# Calculated longitudinal speed of sound, bulk modulus and elastic constant C33 of crystals of space group P3m1

This table gives longitudinal speed of sound, bulk modulus and elastic constant C33 for 9 crystals of space group P3m1. None of these values are measured. They come from MACE-MPA-0 calculations carried out in MACE 0.3.16. The mean atomic mass in the table is not a result of the calculations. It follows directly from the formula.

| crystal | longitudinal speed of sound (km/s) | mean atomic mass (u) | bulk modulus (GPa) | C33 (GPa) |
|---|---|---|---|---|
| BeHg2Te3 | 2.97 | 132.17 | 40 | 83.19 |
| Cd6TeSe3S2 | 3.37 | 91.92 | 40 | 69.27 |
| Hf2NbC2N | 6.72 | 81.32 | 279 | 504.85 |
| TaNb3SiC3 | 7.01 | 65.47 | 258 | 334.76 |
| AlIn3P3N | 5.25 | 59.80 | 78 | 139.62 |
| Ni6Ru2Si3Ge | 5.45 | 59.27 | 209 | 301.36 |
| Mn3Co5 | 5.65 | 57.43 | 176 | 319.29 |
| GaInN2 | 5.59 | 53.14 | 117 | 278.89 |
| NbAlCO | 6.35 | 36.97 | 158 | 337.85 |

TaNb3SiC3 and NbAlCO have nearly the same elastic constant C33 (334.76 GPa and 337.85 GPa) but clearly different bulk moduli: 258 GPa and 158 GPa. The elastic constant C33 and the bulk modulus tend to go together in this table: a higher elastic constant C33 usually comes with a higher bulk modulus. The trend does not hold for NbAlCO and Ni6Ru2Si3Ge. The elastic constant C33 is 337.85 GPa for NbAlCO and 301.36 GPa for Ni6Ru2Si3Ge, while the bulk modulus is 158 GPa and 209 GPa respectively, so the bulk modulus of NbAlCO is lower.